# Calculated lattice parameter a and effective electron mass of crystals of space group I4/mmm that contain chlorine

The table lists the lattice parameter a and effective electron mass of 6 crystals of space group I4/mmm that contain chlorine, calculated with PBE in Quantum ESPRESSO.

| crystal | a (Å) | electron mass (mₑ) |
|---|---|---|
| K3Cd2Cl7 | 5.279 | 0.439 |
| Li4AgCl5 | 3.748 | 0.518 |
| Na4BrCl3 | 5.801 | 0.381 |
| K5Br4Cl | 4.684 | 0.401 |
| Na5Br4Cl | 4.230 | 0.338 |
| Li5Br4Cl | 3.854 | 0.372 |

- The effective electron mass ranges from 0.338 mₑ for Na5Br4Cl to 0.518 mₑ for Li4AgCl5.
- Sorting by the lattice parameter a gives no clear order in the effective electron mass.
- Along the series Li5Br4Cl 0.372 mₑ, Na5Br4Cl 0.338 mₑ, K5Br4Cl 0.401 mₑ, the steps down the group change the effective electron mass in both directions.